Here are 10 films that contain oxygen, each with its electron affinity, ionisation energy and band gap. The numbers come from calculations with LDA, run in SIESTA 5.4.2. The atomic positions and cells come from an earlier relaxation with PBE.

\begin{tabular}{lrrrrr}
\hline
crystal & crystal structure & film & electron affinity (eV) & ionisation energy (eV) & band gap (eV) \\
\hline
Li2NbBiO6(11-20) & R-3 & 10.5 Å & 6.640 & 7.328 & 0.7 \\
GeO2(001) & rutile & 5.8 Å & 6.248 & 8.264 & 2.0 \\
In2O3(100) & C2/m & 12.9 Å & 6.028 & 6.747 & 0.7 \\
FeSiO3(001) & C2/c & 5.0 Å & 5.204 & 5.504 & 0.3 \\
TiWO5(100) & Pmn2\_1 & 3.8 Å & 4.569 & 7.122 & 2.6 \\
Ga2Ge2O7(001) & C2/c & 4.6 Å & 4.511 & 7.079 & 2.6 \\
TaNbO5(010) & P2\_1/m & 7.7 Å & 4.376 & 6.625 & 2.2 \\
Li2TaNbO6(010) & Amm2 & 6.6 Å & 4.250 & 7.992 & 3.7 \\
ZnBeO2(110) & I-42d & 9.1 Å & 4.029 & 6.761 & 2.7 \\
HfO2(100) & Pca2\_1 & 10.6 Å & 3.323 & 7.251 & 3.9 \\
\hline
\end{tabular}

The electron affinity is largest for Li2NbBiO6(11-20) (6.640 eV) and smallest for HfO2(100) (3.323 eV). As a rule, the band gap is smaller where the electron affinity is larger. GeO2(001) and FeSiO3(001) break the pattern. The electron affinity of GeO2(001), 6.248 eV, is larger than the 5.204 eV of FeSiO3(001). Even so, its band gap is larger: 2.0 eV against 0.3 eV.